This brief covers 11 crystals of three elements. Their elastic constant C44, elastic constant C33 and mean nearest-neighbour distance were calculated with r2SCAN+D4, run in VASP 6.6.1.

```
crystal,structure,C44 (GPa),C33 (GPa),mean nearest-neighbour distance (Å)
In2AsP,R-3m,45.5,117,2.77
GaAlAs2,P3m1,35.9,173,2.44
GaAlSb2,P3m1,26.5,124,2.65
CdH2O2,P-3m1,21.0,63,1.24
MgHgSe2,P3m1,12.4,81,2.60
Mg4Te3Se,P3m1,12.2,66,2.70
MgHgTe2,P3m1,10.8,67,2.80
KCdSb,P4/nmm,10.2,40,3.17
K4SeS,R-3m,9.9,31,3.22
CsCdSb,P4/nmm,5.5,30,3.25
K2IBr,P4/mmm,4.5,41,3.54
```

Where the elastic constant C33 is higher, the elastic constant C44 is mostly higher too. Compare MgHgTe2 with CdH2O2: the elastic constant C33 is 67 GPa against 63 GPa, so higher for MgHgTe2, while the elastic constant C44 of MgHgTe2 is lower, 10.8 GPa against 21.0 GPa.